This table covers band gaps for 7 crystals that contain titanium. The numbers come from calculations. They were run in GPAW with PBEsol. Before these calculations, the structures were relaxed. The method for that step was PBE. The mean atomic mass is not a calculated result. It follows from the formula.

| crystal | band gap (eV) | mean atomic mass (u) |
|---|---|---|
| SrTiO3 (R3m) | 2.11 | 37 |
| TiSiO4 (R-3m) | 3.23 | 23 |
| HfTiSi2 (P2_1/m) | 0.00 | 71 |
| TiPbAsN (P3m1) | 0.00 | 86 |
| PbTiO3 (cubic perovskite) | 1.60 | 61 |
| HfTi3O8 (Imm2) | 2.01 | 38 |
| HfTiSn2O6 (Pmm2) | 1.49 | 56 |

A higher mean atomic mass mostly goes with a smaller band gap. The link is not strict. Not every pair fits. PbTiO3 has the higher mean atomic mass, 61 u compared with 56 u for HfTiSn2O6. Its band gap, 1.60 eV, is larger than the 1.49 eV of HfTiSn2O6.